# Band gaps for a set of crystals that contain oxygen

The following table contains calculated values of the band gaps for 12 crystals that contain oxygen. The calculations were carried out in VASP 6.6.1 with r2SCAN+rVV10. Relaxation of the crystal structures had been carried out with r2SCAN in advance. The mean atomic mass in the table is not a result of the calculations but follows from the formula.

| crystal | mean atomic mass (u) | band gap (eV) |
|---|---|---|
| MnGeO3 (R-3) | 35.11 | 2.01 |
| ZrCrO3 (Pnma) | 38.24 | 0.61 |
| ZrO2 (Pbcn) | 41.07 | 4.82 |
| Y2NiO4 (I4/mmm) | 42.93 | 0.00 |
| Sr2CdGeO5 (Pmm2) | 48.92 | 0.00 |
| CaAg2O2 (I4_1/amd) | 57.56 | 1.62 |
| CaSn2PbO6 (P4/mmm) | 58.07 | 2.41 |
| Sr2SnPbO6 (Fm-3m) | 59.71 | 0.46 |
| Ag3SbO4 (P-43n) | 63.67 | 0.00 |
| PbZrO3 (P4mm) | 69.28 | 2.53 |
| PbO2 (rutile) | 79.73 | 0.00 |
| Bi2SeO2 (I4/mmm) | 105.79 | 0.80 |

The values of the mean atomic mass and of the band gap show no evident relation to each other in this table.

It cannot be concluded from these calculations that all of the crystals listed can be made, since some exist only on paper.